Crystals of three elements: volume per atom, elastic constant C12 and density

The table lists 12 crystals of three elements. For each crystal it gives the volume per atom, elastic constant C12 and density. All values were calculated with PET-OMAD-S in UPET 0.3.1.

```
crystal            volume per atom (Å³)  C12 (GPa)  density (g/cm³)
ZrSF2 (P4/mmm)                    21.01       10.6              3.2
Ga3InP4 (I-42m)                   21.34       58.2              4.4
LiMg2Pt (Heusler)                 16.09       59.9              6.5
Lu2Sc2Si3 (P-6m2)                 24.67       67.2              5.0
Zr4AgAu (P4/mmm)                  20.53       71.8              9.0
ScAgO2 (P6_3/mmc)                 13.54       72.9              5.7
Zn3CuAg (P3m1)                    15.32       80.7              8.0
HfSn5N8 (F-43m)                   13.18      132.4              8.0
HfGaAu2 (Heusler)                 17.51      142.7             15.2
CuAsN2 (I-42d)                    11.17      149.7              6.2
ZrTa5C6 (P-3m1)                   11.19      164.5             13.2
TiTaW2 (P4/mmm)                   16.05      170.6             15.4
```

The elastic constant C12 ranges from 10.6 GPa to 170.6 GPa. The low end is ZrSF2. The high end is TiTaW2. The density mostly grows with the elastic constant C12. A few crystals may break this pattern. CuAsN2 and Zr4AgAu go against this tendency. CuAsN2 has the higher elastic constant C12, 149.7 GPa against 71.8 GPa. Yet its density is lower, 6.2 g/cm³ against 9.0 g/cm³.